Calculated volume per atom, minimum direct gap and effective electron mass for crystals of three elements

Below are 10 crystals of three elements, each with its volume per atom, minimum direct gap and effective electron mass as calculated with PBEsol in the unnamed plane-wave code.

```
crystal  structure  volume per atom (Å³)  minimum direct gap (eV)  electron mass (mₑ)
BaLiP        P-62m                 24.82                      0.7               0.363
RbBiF6         R-3                 17.46                      3.1               1.130
BeSiN2      Pna2_1                  8.34                      5.1               0.473
HfSiO4        Cmmm                 10.15                      1.8               0.523
HfTi3O8       C222                 11.97                      2.3               0.655
Si2GeO6       C222                 14.63                      4.6               0.540
Zr4SeO7       Pmm2                 13.47                      1.2               0.690
AlI3O9        P6_3                 13.73                      3.2               0.669
Hf3GeO8       P312                 26.74                      4.6               0.708
ScGaO3      Pmn2_1                 11.01                      3.0               1.182
```

In this table the volume per atom and the effective electron mass show no clear relation. The effective electron mass ranges from 0.363 mₑ for BaLiP up to 1.182 mₑ for ScGaO3.